Values of gap between filled and empty levels and maximum shift of a host atom in a set of point defects in crystals that contain sulfur

All entries in the table come from PBE+D3 calculations in CP2K and give the gap between filled and empty levels and maximum shift of a host atom of 14 point defects in crystals that contain sulfur.

```
crystal     crystal structure                                                                      defect  gap between filled and empty levels (eV)  max. shift of a host atom (Å)
SiSnSe2S2                  Pm                         S vacancy (next to 1 Si and 2 Sn), cell of 23 atoms                                     0.395                           0.69
Al2SeS                  P-6m2  S interstitial, +1.5% biaxial strain in the (0001) plane, cell of 33 atoms                                     1.199                           0.69
Sn4SeS7                    Pm                                   S vacancy (site 4 of 7), cell of 23 atoms                                     0.300                           0.68
SnSeS                  P2_1/m                                                Se vacancy, cell of 23 atoms                                     0.404                           0.46
Zn3CdSe2S2               P3m1                                                Cd vacancy, cell of 31 atoms                                     0.000                           0.36
Sb2Te2S                    P1                            Sb-on-S antisite (site 1 of 3), cell of 30 atoms                                     0.000                           0.24
Ag3SbS3                   R3c                                                Sb vacancy, cell of 27 atoms                                     0.000                           0.24
Al4Se3S                  P3m1                                  Se vacancy (site 3 of 3), cell of 31 atoms                                     0.712                           0.24
Al4TeSe2S                P3m1                                                 S vacancy, cell of 31 atoms                                     0.418                           0.13
Cu2ZnSnS4               I-42m                                                Zn vacancy, cell of 31 atoms                                     0.000                           0.13
MgS                 rock salt                                                 S vacancy, cell of 31 atoms                                     1.370                           0.08
Sn4Se3S5                   Pm                           Se-on-Sn antisite (site 3 of 4), cell of 24 atoms                                     0.683                           0.06
GeSeS                    P3m1                            Se-on-S antisite (site 1 of 2), cell of 24 atoms                                     0.000                           0.03
La2SO2                  P-3m1                                                 S vacancy, cell of 29 atoms                                     0.372                           0.02
```

No clear trend connects gap between filled and empty levels with maximum shift of a host atom in this set. Averaged over the 9 crystals that contain selenium, the maximum shift of a host atom is 0.37 Å, against 0.14 Å for the rest.